## Point defects in crystals that contain lithium: calculated distance to the site's neighbours and change in volume per atom

For each of the 6 point defects in crystals that contain lithium below, the distance to the site's neighbours and change in volume per atom were calculated with PBEsol, using ABINIT.

```json
[
  {"crystal": "LiI", "crystal structure": "rock salt", "defect": "Br-doped, cell of 32 atoms", "mean distance to neighbours (Å)": 2.82, "change in volume (%)": -1.334},
  {"crystal": "Na2LiF4", "crystal structure": "spinel", "defect": "25% In", "mean distance to neighbours (Å)": 2.10, "change in volume (%)": 0.016},
  {"crystal": "RbLiTa2O6", "crystal structure": "Pmm2", "defect": "16.7% F", "mean distance to neighbours (Å)": 2.25, "change in volume (%)": 3.005},
  {"crystal": "LiH", "crystal structure": "rock salt", "defect": "Hg-doped, cell of 54 atoms", "mean distance to neighbours (Å)": 2.22, "change in volume (%)": 4.451},
  {"crystal": "Li3BiO4", "crystal structure": "P2/c", "defect": "12.5% F", "mean distance to neighbours (Å)": 2.31, "change in volume (%)": 4.691},
  {"crystal": "LiF", "crystal structure": "rock salt", "defect": "Cd-doped, cell of 32 atoms", "mean distance to neighbours (Å)": 2.33, "change in volume (%)": 11.115}
]
```

The distance to the site's neighbours shows no obvious dependence on the change in volume per atom across the table. In terms of change in volume per atom, Cd-doped LiF comes top with 11.115 % and Br-doped LiI bottom with −1.334 %.